### The Young's modulus, formation energy, Poisson's ratio and density of crystals of space group Fmm2

Below are calculated values for 11 crystals of space group Fmm2. The table gives the Young's modulus, formation energy, Poisson's ratio and density, computed with PBEsol in the unnamed code.

```
crystal       Young's modulus (GPa)  formation energy (eV/atom)  Poisson's ratio  density (g/cm³)
Zn2AlAgS2O2                      68                       −1.15             0.38            4.804
V3WSi2                          292                       −0.42             0.28            8.178
TaW3Mo                          341                       −0.05             0.30           17.252
Co2Sn3Pb                        138                       −0.02             0.29           10.277
MgAg2GeSe2S2                     43                       −0.47             0.38            4.730
Th3LaZn2                         73                       −0.12             0.32           10.318
ZrTa2NbSi2                      301                       −0.66             0.24           10.101
Cs2PtH3F3                        19                       −1.34             0.31            5.102
Nb4CN3                          503                       −1.08             0.24            8.192
ZnCu2SnSe2S2                     74                       −0.42             0.33            5.281
CdAg2GeSe2S2                     44                       −0.30             0.38            5.406
```

Of the crystals in the table, 3 contain silver. They average 0.38 in Poisson's ratio. The remaining crystals average 0.29. As a tendency, the Poisson's ratio is lower in crystals whose Young's modulus is higher. Zn2AlAgS2O2 and Cs2PtH3F3 go against this. Zn2AlAgS2O2 has a higher Young's modulus (68 GPa against 19 GPa), yet its Poisson's ratio is higher (0.38 against 0.31).